**Calculated formation energy and maximum atomic spin moment for crystals of space group C2/m**

We ran PBE calculations in Quantum ESPRESSO 7.5 on 8 crystals of space group C2/m, and what you see in the table are the resulting formation energy and maximum atomic spin moment. The mean atomic mass is set by the formula alone, and the calculations don't enter into it.

| crystal | mean atomic mass (u) | formation energy (eV/atom) | max. spin moment of an atom (μB) |
|---|---|---|---|
| Co6Pd | 66 | 0.055 | 1.853 |
| ZrHf2CrC4 | 69 | -0.594 | 1.724 |
| Na2VNiO4 | 27 | -1.664 | 1.472 |
| Ti2NbVO8 | 31 | -2.758 | 1.279 |
| Ni2Au | 105 | 0.152 | 0.714 |
| Li3Ti2SbO6 | 28 | -2.074 | 0.664 |
| CoTc | 78 | 0.070 | 0.420 |
| Hf2TiNbO8 | 52 | -3.104 | 0.412 |

Now compare mean atomic mass with formation energy: crystals with a higher mean atomic mass mostly have a higher formation energy too. Not every crystal fits, though. Hf2TiNbO8 has a mean atomic mass of 52 u against 27 u for Na2VNiO4, but its formation energy, at -3.104 eV/atom, is lower than the -1.664 eV/atom of Na2VNiO4.

Whether all of these crystals can be made is a separate question that calculations of this kind do not answer, since some exist only on paper.